# Calculated mean nearest-neighbour distance, minimum optical phonon frequency, formation energy and maximum zone-centre phonon frequency without LO shift of crystals of space group P4mm

This table collects mean nearest-neighbour distance, minimum optical phonon frequency, formation energy and maximum zone-centre phonon frequency without LO shift for 16 crystals of space group P4mm, each calculated with SevenNet-0 in SevenNet.

```
crystal      mean nearest-neighbour distance (Å)  min. optical phonon at Γ (cm⁻¹)  formation energy (eV/atom)  max. phonon at Γ, no LO shift (cm⁻¹)
MgTiO3                                    1.8918                               51                     −2.7719                                   828
Ca2ZrTiO6                                 2.0023                               90                     −3.1509                                   783
ZrHfSn2O6                                 2.0953                             −102                     −2.4824                                   719
SrCaRuSnO6                                2.1069                              −53                     −1.9430                                   685
HfW2MoN2                                  2.1359                               79                     −0.5804                                   673
Y3Sc2GaN6                                 2.2288                             −193                     −1.4689                                   694
CoNi3Si2Ge2                               2.3611                              −35                     −0.3245                                   395
ZrHfIr6B                                  2.3857                               54                     −0.7407                                   427
ZnAl3FeNi3                                2.4742                               90                     −0.5025                                   332
Al3CoNiPt                                 2.5201                               48                     −0.7575                                   324
BaHfFe2Si2                                2.5433                               69                     −0.3980                                   400
NbAlCoIr                                  2.5434                               92                     −0.5992                                   324
Al2CuPtRu2                                2.5522                               76                     −0.4339                                   358
TiTaW2                                    2.7450                               79                     −0.1922                                   217
Ca2LaSiP                                  2.8901                               29                     −0.3360                                   300
SrCaRe2Bi4                                3.0159                              −70                      0.0296                                   160
```

NbAlCoIr and Y3Sc2GaN6 mark the two ends of the range in minimum optical phonon frequency, with 92 cm⁻¹ and −193 cm⁻¹. The maximum zone-centre phonon frequency without LO shift and the minimum optical phonon frequency of these crystals vary independently, as far as the table shows. In the table, phonon frequencies below zero are imaginary frequencies written as negative numbers. Where they appear, the structure is not stable as given.